Sheets that contain tungsten: energy above the bulk and minimum direct gap

For 7 sheets that contain tungsten, the energy above the bulk and minimum direct gap were calculated with PBE+D3(BJ) using GPAW, and the results are collected in the table below.

```
crystal             form  energy above the bulk (J/m²)  minimum direct gap (eV)
WMo2S6          4 layers                           0.6                     0.89
W2Mo2Se3S5      2 layers                           0.6                     1.41
WMo2Se6         2 layers                           0.6                     1.42
W2Mo2TeSe7  single layer                           0.6                     1.47
WMo2Se4S2       2 layers                           0.6                     1.48
W4TeS7      single layer                           0.5                     1.73
W3MoS8      single layer                           0.5                     1.82
```

On balance, a larger minimum direct gap goes with a lower energy above the bulk in this set.